## Crystals with the half-Heusler structure, calculated mean nearest-neighbour distance and maximum atomic spin moment

The table lists the mean nearest-neighbour distance and maximum atomic spin moment of 6 crystals with the half-Heusler structure, calculated with PBEsol in GPAW. The formula, not the calculation, gives the mean atomic mass.

```
crystal  mean nearest-neighbour distance (Å)  mean atomic mass (u)  max. spin moment of an atom (μB)
TiVSi                                  2.571                 42.30                             2.128
VMoSi                                  2.521                 58.33                             1.044
CrNiSb                                 2.509                 77.48                             2.733
MnCoSb                                 2.535                 78.54                             3.091
TiPtSi                                 2.531                 90.34                             0.138
NbCoSb                                 2.553                 91.20                             0.886
```

Across these crystals, maximum atomic spin moment and mean nearest-neighbour distance vary without a clear connection. The largest mean nearest-neighbour distance belongs to TiVSi (2.571 Å), the smallest mean nearest-neighbour distance to CrNiSb (2.509 Å).